**Computed values of lattice parameter a and density for crystals of space group Fm-3m that contain oxygen**

I used VASP with PBE to calculate the lattice parameter a and density for 15 crystals of space group Fm-3m that contain oxygen. The table gives the values I obtained.

| crystal | a (Å) | density (g/cm³) |
|---|---|---|
| Ca6Ge2SO | 9.9856 | 2.9 |
| NaScZr2O6 | 8.2180 | 4.1 |
| V2CdO6 | 7.4750 | 4.9 |
| Ca2LiOsO6 | 7.7321 | 5.4 |
| WMoO6 | 7.6461 | 5.6 |
| Ba2ZnTeO6 | 8.2625 | 6.6 |
| Sr2HfSnO6 | 8.2453 | 6.7 |
| Ba2LaTaO6 | 8.7585 | 6.8 |
| TaFeGe2O6 | 7.7234 | 6.9 |
| SrPb2TeO6 | 8.5924 | 7.6 |
| CaPb2TeO6 | 8.3799 | 7.7 |
| ScPb2AsO6 | 7.9629 | 8.3 |
| ScHg2SbO6 | 8.1019 | 8.3 |
| MgPb2TeO6 | 8.0730 | 8.4 |
| AlFeBi2O6 | 7.6051 | 9.0 |

Comparing the lattice parameter a with the density, I did not see a consistent pattern in these crystals. I also looked at the series MgPb2TeO6 8.4 g/cm³, CaPb2TeO6 7.7 g/cm³, SrPb2TeO6 7.6 g/cm³. Here a single element is replaced by the next one down its group, and each replacement lowers the density. For the 4 crystals that contain lead, I got a mean density of 8.0 g/cm³, compared with 6.1 g/cm³ for all other crystals in the table.